Effective electron masses calculated for crystals that contain chlorine

Using CP2K, we computed the effective electron masses of 10 crystals that contain chlorine at the PBEsol level. The results are listed in the table. Prior to these calculations, the crystal structures were relaxed with r2SCAN. The mean atomic mass listed in the table is not a calculated quantity but follows directly from the chemical formula.

| crystal | electron mass (mₑ) | mean atomic mass (u) |
|---|---|---|
| Cs2TeI4Cl2 (I4/mmm) | 0.37 | 108.0 |
| Rb2InAgCl6 (Fm-3m) | 0.26 | 60.6 |
| Cs2TeICl5 (I4mm) | 0.57 | 77.5 |
| Cs2InAgCl2F4 (I4/mmm) | 0.44 | 63.5 |
| Cs2SnBr3Cl3 (R3m) | 0.45 | 81.2 |
| Cs2SnCl6 (Fm-3m) | 0.58 | 66.4 |
| Rb3Cr2Cl9 (P6_3/mmc) | 2.21 | 48.5 |
| Cs2SnBr3Cl3 (R-3m) | 0.45 | 81.2 |
| Cs2InAgClF5 (I4mm) | 0.43 | 61.9 |
| Cs2TeI3Cl3 (Fmm2) | 0.44 | 97.8 |

Within this set, the mean atomic mass and the effective electron mass show no clear relation to each other. The largest effective electron mass in the table belongs to Rb3Cr2Cl9 (2.21 mₑ) and the smallest effective electron mass to Rb2InAgCl6 (0.26 mₑ).